Crystals of space group P6/mmm: mean nearest-neighbour distance and density

This table brings together 16 crystals of space group P6/mmm and reports their mean nearest-neighbour distance and density, which we compute with PET-OMat-S in UPET. The calculations play no part in the mean atomic mass, which the formula already gives.

```
crystal	mean nearest-neighbour distance (Å)	density (g/cm³)	mean atomic mass (u)
Li3P	2.450	1.1	12.95
Mg2MoB6	1.982	4.2	23.27
BaAl9Ni2	2.543	3.8	41.46
ZrNi6Si6	2.390	6.3	47.07
NbSi2	2.579	5.6	49.69
CaTiCo10	2.462	7.1	56.44
LaNi2Si3	2.540	6.2	56.76
CaGa2	2.776	4.5	59.84
ZrFe6Ge6	2.524	8.0	66.31
NbCo6Ge6	2.455	8.6	67.87
YAl2Ru3	2.632	7.3	74.35
TmCo3Ag2	2.621	9.6	93.58
YCd2	3.018	7.0	104.58
LaAg2	2.988	7.9	118.22
NaHg2	3.119	9.0	141.39
BaAu2	3.055	10.0	177.09
```

The mean nearest-neighbour distance ranges from 1.982 Å for Mg2MoB6 to 3.119 Å for NaHg2. The table shows a tendency for the mean atomic mass to increase along with the mean nearest-neighbour distance. Compare NbSi2 with NbCo6Ge6: the mean nearest-neighbour distance of NbSi2, 2.579 Å, exceeds that of NbCo6Ge6, 2.455 Å, yet the mean atomic mass of NbSi2, 49.69 u, is lower than the 67.87 u of NbCo6Ge6. For YCd2 the mean nearest-neighbour distance is 3.018 Å and for BaAu2 it is 3.055 Å, almost the same, but the mean atomic mass reaches 104.58 u and 177.09 u respectively.